Table of bulk modulus and minimum optical phonon frequency for crystals of space group P-3m1

For 16 crystals of space group P-3m1, bulk modulus and minimum optical phonon frequency as calculated with MACE-MPA-0 using MACE.

```
crystal,bulk modulus (GPa),min. optical phonon at Γ (cm⁻¹)
NiCu3Pt2,178,45.35
Ba3ZrNb2O9,150,81.17
Ga2InBiO6,154,62.67
Ti4Al2CO,156,100.23
ScAl3O6,196,138.67
YNbBe2Si2,125,154.78
BaNa2S2,36,103.18
MnFe2,115,127.56
Au3PdSn4,78,37.88
CoCu2Ag3Sn6,63,35.07
Co2Cu,176,106.16
HfTa2SiC2,198,73.05
GaInCu2O4,129,44.70
Li2Mg2Pb2O5,101,26.01
CuAu5Sn6,72,24.33
Ir2RuSi6,181,22.24
```

No clear link between bulk modulus and minimum optical phonon frequency appears here. Crystals that contain tin (3 of them) average 71 GPa in bulk modulus, against 146 GPa for the others.